Below are 8 crystals of space group P4_2/mnm. For each one the table gives the mean nearest-neighbour distance and c-axis lattice thermal conductivity at 300 K, as calculated with PBEsol in the unnamed code.

```
crystal  mean nearest-neighbour distance (Å)  c-axis lattice thermal conductivity at 300 K (W/(m K))
GaN                                   1.9170                                                     166
MgO                                   1.9557                                                      83
Ga3Fe                                 2.3488                                                       6
MgS                                   2.4279                                                      18
Ga3Ru                                 2.4405                                                       5
Ga3Os                                 2.4497                                                       5
MgSe                                  2.5523                                                       8
MgTe                                  2.7721                                                       4
```

At the top end of the mean nearest-neighbour distance range sits MgTe with 2.7721 Å, and at the bottom end sits GaN with 1.9170 Å. There is a general tendency for the c-axis lattice thermal conductivity at 300 K to be lower in crystals whose mean nearest-neighbour distance is larger. Counterexample: MgSe, mean nearest-neighbour distance 2.5523 Å, c-axis lattice thermal conductivity at 300 K 8 W/(m K), against Ga3Ru, mean nearest-neighbour distance 2.4405 Å, c-axis lattice thermal conductivity at 300 K 5 W/(m K). The mean nearest-neighbour distance is larger for MgSe, the c-axis lattice thermal conductivity at 300 K higher.